All entries in the table below, the mean nearest-neighbour distance and electron affinity of 8 single layers that contain bromine, are results of calculations with r2SCAN+rVV10 performed in VASP.

| crystal | mean nearest-neighbour distance (Å) | electron affinity (eV) |
|---|---|---|
| PbBr2 | 3.03 | 4.06 |
| CrCoS2Br2 | 2.34 | 5.68 |
| TiBr2 | 2.60 | 4.26 |
| NiBr2 | 2.54 | 4.87 |
| CdBr2 | 2.79 | 3.64 |
| CrSBr | 2.43 | 5.53 |
| CrBr3 | 2.50 | 4.81 |
| Bi2BrClO2 | 2.58 | 4.63 |

The mean nearest-neighbour distance spans a range from 2.34 Å for CrCoS2Br2 to 3.03 Å for PbBr2. As a rule, crystals with a larger electron affinity tend to have a smaller mean nearest-neighbour distance, though the tendency is not strict. The tendency breaks down for PbBr2 and CdBr2: PbBr2 has the larger electron affinity of the two (4.06 eV against 3.64 eV), yet its mean nearest-neighbour distance (3.03 Å) is larger than that of CdBr2 (2.79 Å).